### Mean nearest-neighbour distance and surface energy for films with (100) faces, as calculated

For 10 films with (100) faces, the table gives the mean nearest-neighbour distance and surface energy. These are calculated values, obtained with PET-OMat-S in UPET.

| crystal | crystal structure | film | mean nearest-neighbour distance (Å) | surface energy (J/m²) |
|---|---|---|---|---|
| Rh3Te2(100) | Cmcm | 7.4 Å | 2.591 | 0.76 |
| Ga5Mo2(100) | P4/mbm | 13.7 Å | 2.651 | 1.35 |
| TiTa2Si2(100) | P4/mbm | 9.9 Å | 2.530 | 2.61 |
| Pb2SeS(100) | P4/nmm | 8.5 Å | 2.830 | 0.22 |
| NaAg4Br5(100) | C2/m | 6.0 Å | 2.655 | 0.15 |
| HfTiN(100) | Cmmm | 3.5 Å | 2.136 | 2.07 |
| FeCoB2(100) | Pmn2_1 | 9.0 Å | 1.938 | 2.98 |
| AlCo2Pt(100) | I4/mmm | 9.1 Å | 2.534 | 2.05 |
| Al8Co3(100) | C2/m | 8.0 Å | 2.429 | 0.91 |
| CeAl2Ga2(100) | I4/mmm | 4.2 Å | 2.731 | 0.79 |

Crystals with a higher surface energy mostly have a smaller mean nearest-neighbour distance. AlCo2Pt(100) and Al8Co3(100) go against the tendency. Although the surface energy of AlCo2Pt(100) is higher (2.05 J/m² versus 0.91 J/m²), its mean nearest-neighbour distance is larger than that of Al8Co3(100) (2.534 Å versus 2.429 Å). Of all the crystals in the table, Pb2SeS(100) has the largest mean nearest-neighbour distance, 2.830 Å, and FeCoB2(100) the smallest, 1.938 Å.